We calculated the effective electron mass and band gap of 13 crystals of three elements with LDA, using Quantum ESPRESSO. The results are given in the table. The crystal structures had been relaxed beforehand with PBEsol. Mean atomic masses are taken from the formulas, not from the calculations. LDA usually gives band gaps smaller than those measured.

```
crystal	structure	electron mass (mₑ)	band gap (eV)	mean atomic mass (u)
Hf2TiO6	P-3m1	1.789	1.816	55.6
Na2MnF4	I4/mmm	0.560	0.870	25.3
KLiO	I4/mmm	0.484	1.545	20.7
Ge2N2O	Cmc2_1	0.321	2.765	37.9
AlCuO2	P6_3/mmc	0.703	2.005	30.6
Be5CdSe6	P3m1	0.322	1.342	52.6
GaAsO4	P3_121	0.415	3.150	34.8
SrCdF4	P4/mmm	0.479	3.809	46.0
KNaTe	P4/nmm	0.207	1.824	63.2
MgZnO2	I-42d	0.273	1.982	30.4
YTaO4	P2_1	1.384	3.040	55.6
La2I3Br3	P-6	1.630	2.579	112.3
Si4SnC5	I-4m2	0.300	1.106	29.1
```

Hf2TiO6 has the largest effective electron mass, at 1.789 mₑ, and KNaTe the smallest, at 0.207 mₑ. Across the table, the effective electron mass does not predict the mean atomic mass in any clear way.